None of the values in this table are measured. The maximum instantaneous d-shell moment and maximum lasting d-shell moment of these 12 crystals that contain manganese come from PBEsol+DMFT calculations carried out in w2dynamics. The structures used here had already been relaxed with another method, r2SCAN. DMFT describes the paramagnet at 600 K. One column is not a result of the calculations at all: the mean atomic mass is given by the formula.

| crystal | max. instantaneous moment of a d shell (μB) | mean atomic mass (u) | max. lasting moment of a d shell (μB) |
|---|---|---|---|
| Mn5AlSi4 (P4/mmm) | 2.649 | 41.4 | 2.06 |
| MnNiF6 (R-3) | 3.080 | 28.5 | 2.96 |
| MnGaRu2 (Heusler) | 3.164 | 81.7 | 2.84 |
| MnCo5Ni2 (I4/mmm) | 3.442 | 58.4 | 3.20 |
| KNaMnCl6 (P312) | 3.451 | 36.6 | 3.24 |
| MnNi4Ge3 (Im-3m) | 3.608 | 63.4 | 3.45 |
| Mn3Sn (Cu3Au type) | 3.655 | 70.9 | 3.50 |
| Mn4Co8PbSb3 (Pm-3m) | 3.757 | 79.0 | 3.62 |
| MnRhSb (half-Heusler) | 3.923 | 93.2 | 3.80 |
| La2MnGaO6 (R-3) | 3.925 | 49.8 | 3.84 |
| MnCuAgSnSe4 (I-4) | 4.555 | 82.6 | 4.51 |
| MnO (wurtzite) | 4.847 | 35.5 | 4.83 |

The largest maximum lasting d-shell moment in the table belongs to MnO, at 4.83 μB, and the smallest to Mn5AlSi4, at 2.06 μB. A larger maximum lasting d-shell moment usually goes with a larger maximum instantaneous d-shell moment in this table. This is a tendency, and it has exceptions. The tendency does not hold everywhere. Take MnNiF6 and MnGaRu2: MnNiF6 has the larger maximum lasting d-shell moment, 2.96 μB against 2.84 μB, but its maximum instantaneous d-shell moment of 3.080 μB is smaller than the 3.164 μB of MnGaRu2.

A word of caution: whether all of these crystals can be made is not something these calculations reveal. Some exist only on paper.